A look at band gap and density in crystals of space group P-3m1 that contain oxygen

For 8 crystals of space group P-3m1 that contain oxygen, we calculated the band gap and density with PBEsol, using VASP, and gathered the results in the table.

<table>
<tr><th>crystal</th><th>band gap (eV)</th><th>density (g/cm³)</th></tr>
<tr><td>Na2PtGeO4</td><td>0.00</td><td>5.540</td></tr>
<tr><td>V4Al2CO</td><td>0.00</td><td>5.170</td></tr>
<tr><td>Hf4Al2CO</td><td>0.00</td><td>10.521</td></tr>
<tr><td>Sr3Zr2RuO9</td><td>0.00</td><td>5.743</td></tr>
<tr><td>KBa2Bi3O9</td><td>0.00</td><td>7.541</td></tr>
<tr><td>In2O3</td><td>0.65</td><td>7.461</td></tr>
<tr><td>La2YScO6</td><td>1.57</td><td>5.326</td></tr>
<tr><td>AlGaIn2O6</td><td>1.68</td><td>6.230</td></tr>
</table>

In this table, band gap and density show no clear connection.